Each row gives one of 11 boron-doped crystals that contain carbon. The columns hold the distance to the site's neighbours and change in volume per atom, as calculated with PET-OMat-S in UPET.

\begin{tabular}{lrrrr}
\hline
crystal & crystal structure & defect & mean distance to neighbours (Å) & change in volume (\%) \\
\hline
MoSiC2 & R3m & B-doped, cell of 28 atoms & 1.98 & 1.4 \\
Si5PbC6 & P3m1 & B-doped, cell of 36 atoms & 1.99 & 1.3 \\
TaSi5C6 & P3m1 & B-doped, cell of 48 atoms & 1.94 & 1.0 \\
Ti2GaC & P6\_3/mmc & B-doped, cell of 32 atoms & 2.16 & 1.0 \\
HfMoC & P31m & B-doped, cell of 27 atoms & 2.25 & 0.7 \\
Si2CO6 & C2 & B-doped, cell of 54 atoms & 1.47 & 0.7 \\
Hf3Al2WC2 & P3m1 & B-doped, cell of 32 atoms & 2.25 & 0.6 \\
LiC & Immm & B-doped, −1.5\% biaxial strain in the (100) plane, cell of 32 atoms & 1.37 & 0.5 \\
SiC & C2/m & B-doped, cell of 72 atoms & 1.75 & -1.1 \\
SiC7 & P-42m & B-doped, −1\% biaxial strain in the (001) plane, cell of 32 atoms & 1.60 & -1.8 \\
HfSiC2 & Cm & B-doped, cell of 32 atoms & 2.09 & -2.5 \\
\hline
\end{tabular}

Averaged over the 3 crystals that contain hafnium, the distance to the site's neighbours is 2.20 Å. Averaged over all others, it is 1.78 Å. In this set, the distance to the site's neighbours does not follow the change in volume per atom in any clear way.